Values of Poisson's ratio, minimum optical phonon frequency and bulk modulus for crystals that contain mercury

We calculated the Poisson's ratio, minimum optical phonon frequency and bulk modulus of 17 crystals that contain mercury with PET-OMat-S, using UPET, and collected the results in this table. Unlike the other columns, the mean atomic mass is simply worked out from each formula.

```
crystal             mean atomic mass (u)  Poisson's ratio  min. optical phonon at Γ (cm⁻¹)  bulk modulus (GPa)
CdNi4HgO8 (I-4m2)                  48.27            0.354                            85.24               121.4
MgHgW2O8 (P2)                      60.05            0.344                            78.71               115.9
Mg5Hg2TeS6 (R3m)                   60.19            0.343                            22.22                49.1
Al3Ni12Hg (P4/mmm)                 61.62            0.322                            69.26               176.3
MgCd2HgS4 (P3m1)                   72.24            0.354                            25.71                52.7
MgHgS2 (I-42d)                     72.25            0.347                            36.83                52.5
Mg2Hg2SeS3 (P3m1)                  78.12            0.347                            16.03                49.6
Mg5HgTe5S (Cm)                     82.68            0.340                            24.13                35.8
ZnCdHg4S6 (Cm)                     97.71            0.338                            26.35                52.0
Mg2HgTe3 (Imm2)                   105.33            0.353                            28.91                34.5
Hg2GeSnAs4 (I-4)                  111.53            0.315                            20.20                51.8
BaHg2SnSe4 (I222)                 121.64            0.306                            20.66                29.9
ZnCd2Hg2Te5 (Imm2)                132.94            0.310                            22.56                34.6
Hg6Se5S (P3m1)                    135.87            0.340                            17.12                41.5
ZnCd2Hg3Te6 (P3m1)                138.13            0.310                            16.84                33.5
HgPd (P4/mmm)                     153.50            0.371                           112.78               112.8
Hg7Te5Se2 (R3m)                   157.15            0.317                            14.12                34.0
```

The bulk modulus ranges from 29.9 GPa for BaHg2SnSe4 up to 176.3 GPa for Al3Ni12Hg. There is a general tendency here: the bulk modulus is mostly higher where the minimum optical phonon frequency is higher.

Mg2HgTe3 and Hg2GeSnAs4 go against the trend. With 28.91 cm⁻¹ against 20.20 cm⁻¹, Mg2HgTe3 has the higher minimum optical phonon frequency, yet its bulk modulus of 34.5 GPa is lower than the 51.8 GPa of Hg2GeSnAs4. The 6 crystals that contain tellurium have a mean bulk modulus of 36.9 GPa, the others one of 77.9 GPa.